# Computed defect formation energy and density of states near the Fermi level in point defects in crystals that contain titanium

For 12 point defects in crystals that contain titanium, we collect here the defect formation energy and density of states near the Fermi level as obtained from PBE calculations carried out in GPAW.

```
crystal     crystal structure                                                      defect  defect formation energy (eV)  DOS within 0.4 eV of the Fermi level (states/eV per atom)
Ti2Ta2NbC5               C2/m   C vacancy (next to 1 Nb, 2 Ta and 3 Ti), cell of 29 atoms                           0.4                                                       0.31
TiCu                   P4/nmm                                Cu vacancy, cell of 31 atoms                           1.0                                                       0.65
TiAu                   P4/nmm                            B interstitial, cell of 33 atoms                           1.3                                                       0.61
TiNiCu                   I4mm                         Ti-on-Cu antisite, cell of 27 atoms                           1.5                                                       0.76
TiZnGa2                P4/mmm                                Ti vacancy, cell of 31 atoms                           1.6                                                       0.37
TiVCN                     R3m                            H interstitial, cell of 29 atoms                           1.6                                                       0.43
Ti6Si2B                 P-62m                          B-on-Si antisite, cell of 27 atoms                           1.6                                                       0.80
TiTaSi4                  F222  Si vacancy (next to 9 Si, 2 Ta and 3 Ti), cell of 35 atoms                           2.1                                                       0.35
HfTiN2                   Cmmm                  Ti vacancy (site 2 of 2), cell of 23 atoms                           2.2                                                       0.32
Ti9WGe6                  Amm2                  Ti vacancy (site 1 of 4), cell of 31 atoms                           2.5                                                       0.77
Hf2TiWSi8                C222                            C interstitial, cell of 25 atoms                           2.6                                                       0.32
Ti2InC               P6_3/mmc                                 C vacancy, cell of 31 atoms                           3.3                                                       0.49
```

Knowing the density of states near the Fermi level of a crystal in this set says little about its defect formation energy. In terms of density of states near the Fermi level, the table spans from the C vacancy in Ti2Ta2NbC5, at 0.31 states/eV per atom, up to the B-on-Si antisite in Ti6Si2B, at 0.80 states/eV per atom. These energies describe neutral defects and are referred to the pure elements as the source and sink of atoms.